Crystals of three elements: density of states near the Fermi level, degree of spin polarisation near the Fermi level and net spin moment per atom

Table 1 lists the density of states near the Fermi level, degree of spin polarisation near the Fermi level and net spin moment per atom of 14 crystals of three elements, calculated at the AM05 level with VASP 6.6.1. Prior to these calculations, all structures were relaxed with PBE. The column of mean atomic masses follows from the composition alone and required no calculation.

<table>
<tr><th>crystal</th><th>structure</th><th>mean atomic mass (u)</th><th>DOS within 0.2 eV of the Fermi level (states/eV per atom)</th><th>degree of spin polarisation (%)</th><th>net moment per atom (μB)</th></tr>
<tr><td>Fe5NiRh4</td><td>P4/m</td><td>74.96</td><td>1.19</td><td>80</td><td>2.0</td></tr>
<tr><td>Fe5CoRh4</td><td>P4/m</td><td>74.98</td><td>0.95</td><td>75</td><td>2.1</td></tr>
<tr><td>Fe4Ni2Cu</td><td>R-3m</td><td>57.76</td><td>1.17</td><td>71</td><td>1.7</td></tr>
<tr><td>Fe5CuRh4</td><td>P4/m</td><td>75.44</td><td>0.99</td><td>77</td><td>1.9</td></tr>
<tr><td>TiTaO4</td><td>Cmmm</td><td>48.80</td><td>0.54</td><td>49</td><td>0.1</td></tr>
<tr><td>TiAl2Pt</td><td>Heusler</td><td>74.23</td><td>0.85</td><td>46</td><td>0.5</td></tr>
<tr><td>MnFe4Ni2</td><td>R-3m</td><td>56.53</td><td>1.56</td><td>29</td><td>2.0</td></tr>
<tr><td>FeNi2Pt</td><td>P-6m2</td><td>92.08</td><td>1.08</td><td>64</td><td>1.1</td></tr>
<tr><td>Al2CoNi</td><td>P4/mmm</td><td>42.90</td><td>0.54</td><td>12</td><td>0.1</td></tr>
<tr><td>TiRuO4</td><td>Cmmm</td><td>35.49</td><td>0.61</td><td>36</td><td>0.2</td></tr>
<tr><td>SrRuO3</td><td>I4/mcm</td><td>47.34</td><td>0.59</td><td>20</td><td>0.3</td></tr>
<tr><td>Co2Ni3Cu2</td><td>R3m</td><td>60.15</td><td>1.07</td><td>66</td><td>0.7</td></tr>
<tr><td>CoNi3O4</td><td>Cmmm</td><td>37.38</td><td>1.42</td><td>50</td><td>0.8</td></tr>
<tr><td>Fe4CoNi2</td><td>R-3m</td><td>57.10</td><td>1.24</td><td>75</td><td>2.0</td></tr>
</table>

Of the crystals in the table, 7 contain iron. Their mean net spin moment per atom is 1.8 μB, whereas that of the others is 0.4 μB. Crystals with a larger net spin moment per atom tend to have a higher density of states near the Fermi level as well. One departure from this trend involves Fe5CoRh4 and CoNi3O4: although the net spin moment per atom of Fe5CoRh4 is larger (2.1 μB versus 0.8 μB), its density of states near the Fermi level, 0.95 states/eV per atom, is lower than that of CoNi3O4, 1.42 states/eV per atom.